Calculated density, bulk modulus and volume per atom for crystals of three elements

The table lists density, bulk modulus and volume per atom for 13 crystals of three elements. All values are calculated with SevenNet-0 in SevenNet.

\begin{tabular}{lrrrr}
\hline
crystal & structure & density (g/cm³) & bulk modulus (GPa) & volume per atom (Å³) \\
\hline
WMoN2 & Cc & 12.324 & 366.91 & 10.369 \\
HfMnCo & Imma & 11.553 & 141.45 & 14.007 \\
HfWO4 & P4/mmm & 10.808 & 200.32 & 10.917 \\
AlRu2Si & P4/mmm & 8.217 & 241.96 & 12.994 \\
GdGaO3 & R3c & 7.749 & 130.54 & 11.784 \\
HfGe5N8 & F-43m & 7.125 & 226.89 & 10.883 \\
NbV5Ga2 & P-4m2 & 7.009 & 176.17 & 14.423 \\
ZnCuO2 & P4/mmm & 6.785 & 189.66 & 9.846 \\
NbCuO3 & R-3c & 5.925 & 202.45 & 11.460 \\
Al4Ni3Cu & P4/mmm & 5.811 & 140.61 & 12.415 \\
Al5Cu3Ag2 & C2/m & 5.759 & 96.49 & 15.608 \\
Ba3In2Sb4 & C2/m & 5.615 & 22.70 & 37.089 \\
Al2GaSb3 & P3m1 & 4.477 & 46.71 & 30.225 \\
\hline
\end{tabular}

- Crystals with a larger volume per atom mostly have a lower bulk modulus.
- AlRu2Si and ZnCuO2 go against this. AlRu2Si has the larger volume per atom (12.994 Å³ against 9.846 Å³) but a higher bulk modulus (241.96 GPa against 189.66 GPa).
- Bulk modulus is highest for WMoN2 (366.91 GPa) and lowest for Ba3In2Sb4 (22.70 GPa).